The following in-plane Young's modulus and mean nearest-neighbour distance of 8 single layers come from calculations I ran in Quantum ESPRESSO 7.5 with PBEsol.

```
crystal  in-plane Young's modulus (N/m)  mean nearest-neighbour distance (Å)
BN                                  277                                1.446
GaN                                 112                                1.838
PtO2                                139                                2.024
Ga2SeS                               77                                2.395
InSe                                 50                                2.648
PtTe2                                61                                2.684
Sb2Se3                               68                                2.819
PbTe                                 48                                2.993
```

Crystals with a higher in-plane Young's modulus mostly have a smaller mean nearest-neighbour distance. Sb2Se3 goes against this. Its in-plane Young's modulus is higher than that of InSe (68 N/m against 50 N/m), yet its mean nearest-neighbour distance is larger (2.819 Å against 2.648 Å). The mean nearest-neighbour distance ranges from 1.446 Å for BN to 2.993 Å for PbTe.